The table lists the mean nearest-neighbour distance, effective electron mass, density and minimum direct gap of 12 crystals of three elements, calculated with r2SCAN in VASP.

| crystal | mean nearest-neighbour distance (Å) | electron mass (mₑ) | density (g/cm³) | minimum direct gap (eV) |
|---|---|---|---|---|
| In5AsP4 (Cm) | 2.56 | 0.059 | 4.88 | 0.81 |
| CdSe3C (R-3c) | 2.05 | 0.344 | 5.08 | 0.97 |
| Y2CdSe4 (spinel) | 2.73 | 0.201 | 4.98 | 1.08 |
| VIrSi (half-Heusler) | 2.48 | 0.384 | 9.64 | 1.26 |
| CaZn3O4 (R3m) | 1.99 | 0.248 | 4.74 | 1.45 |
| Zr3Ge3N8 (P-6) | 1.91 | 0.348 | 4.83 | 1.92 |
| CaInBr3 (Pnma) | 2.92 | 0.648 | 3.88 | 3.22 |
| SnC3O8 (C2) | 1.42 | 0.712 | 4.17 | 3.64 |
| HfSnO4 (I4_1/a) | 2.01 | 0.413 | 8.89 | 3.83 |
| Mg4ZnO5 (I4/mmm) | 2.10 | 0.381 | 4.31 | 4.49 |
| HfSiO4 (Pmma) | 1.71 | 0.744 | 3.31 | 4.85 |
| Ca2MgO3 (P-3m1) | 2.29 | 0.686 | 3.43 | 5.11 |

There is a general tendency for the minimum direct gap to be larger in crystals where the effective electron mass is larger. Compare CaInBr3 and Mg4ZnO5: the effective electron mass of CaInBr3 is larger (0.648 mₑ against 0.381 mₑ), while its minimum direct gap of 3.22 eV is smaller than the 4.49 eV of Mg4ZnO5.

The 6 crystals that contain oxygen have a mean effective electron mass of 0.531 mₑ, the others one of 0.331 mₑ. Similar effective electron masses do not imply similar minimum direct gaps: VIrSi and Mg4ZnO5 have effective electron masses of 0.384 mₑ and 0.381 mₑ but minimum direct gaps of 1.26 eV and 4.49 eV.